The density of states near the Fermi level and mean nearest-neighbour distance of crystals of space group Pm that contain tin as calculated

This table holds calculated density of states near the Fermi level and mean nearest-neighbour distance for 12 crystals of space group Pm that contain tin. I ran the calculations in VASP at the PBEsol level.

| crystal | DOS within 0.2 eV of the Fermi level (states/eV per atom) | mean nearest-neighbour distance (Å) |
|---|---|---|
| InCuAgSn | 0.349 | 2.70 |
| Ge5Sn3 | 0.066 | 2.55 |
| AgAuPdSn | 0.386 | 2.82 |
| Ni3PdSi2Sn2 | 0.429 | 2.36 |
| NiAg5Sn2 | 0.371 | 2.80 |
| Nb3GeSnC3 | 0.383 | 2.14 |
| In3Pt3Sn2 | 0.332 | 2.71 |
| Ni2CuAg3Sn2 | 0.443 | 2.67 |
| NiCu3Ag2Sn2 | 0.351 | 2.65 |
| InAg3Au2Sn2 | 0.310 | 2.81 |
| Ni3Cu2AuSn2 | 0.523 | 2.57 |
| Si4GeSnC2 | 0.262 | 1.97 |

The density of states near the Fermi level of Ni3Cu2AuSn2, 0.523 states/eV per atom, is the highest in the table, and that of Ge5Sn3, 0.066 states/eV per atom, is the lowest. There is no clear tendency linking the mean nearest-neighbour distance with the density of states near the Fermi level among these crystals. Separating out the 3 crystals that contain germanium gives a mean density of states near the Fermi level of 0.237 states/eV per atom for them and 0.388 states/eV per atom for the rest.